Table of maximum atomic spin moment, density of states near the Fermi level, Fermi velocity and degree of spin polarisation near the Fermi level for crystals that contain manganese

This table collects our PBE results for the maximum atomic spin moment, density of states near the Fermi level, Fermi velocity and degree of spin polarisation near the Fermi level of 8 crystals that contain manganese. We run all calculations in Quantum ESPRESSO.

```
crystal      structure  max. spin moment of an atom (μB)  DOS within 0.2 eV of the Fermi level (states/eV per atom)  mean Fermi velocity (×10⁵ m/s)  degree of spin polarisation (%)
Mn2HN             R-3m                             1.780                                                       0.48                           3.025                               10
MnPt            P4/mmm                             3.889                                                       0.37                           6.260                               15
MnZnPd2           Pmmm                             3.899                                                       0.31                           6.335                               15
MnNi2Ge        Heusler                             3.379                                                       0.66                           4.111                               23
Mn2CdSb          P-6m2                             3.575                                                       0.85                           3.224                               41
MnFeNiPd          Pmmm                             3.492                                                       1.01                           3.190                               58
MnCoSb    half-Heusler                             3.184                                                       0.60                           3.226                               85
LiMnO2            R-3m                             3.364                                                       0.70                           1.421                               96
```

Mn2HN gives the smallest maximum atomic spin moment we find in this table, 1.780 μB, while MnZnPd2 gives the largest maximum atomic spin moment, 3.899 μB. As a tendency, the table pairs a larger maximum atomic spin moment with a higher Fermi velocity. Mn2CdSb and MnNi2Ge go against this tendency. The maximum atomic spin moment of Mn2CdSb is larger (3.575 μB against 3.379 μB), yet its Fermi velocity is lower (3.224 ×10⁵ m/s against 4.111 ×10⁵ m/s). The comparison of MnFeNiPd with MnCoSb gives a further exception. Although MnFeNiPd has the larger maximum atomic spin moment, with 3.492 μB against 3.184 μB, its Fermi velocity (3.190 ×10⁵ m/s) is lower than the value for MnCoSb (3.226 ×10⁵ m/s). With almost equal maximum atomic spin moment, 3.379 μB for MnNi2Ge and 3.364 μB for LiMnO2, the two crystals still differ clearly in Fermi velocity (4.111 ×10⁵ m/s and 1.421 ×10⁵ m/s).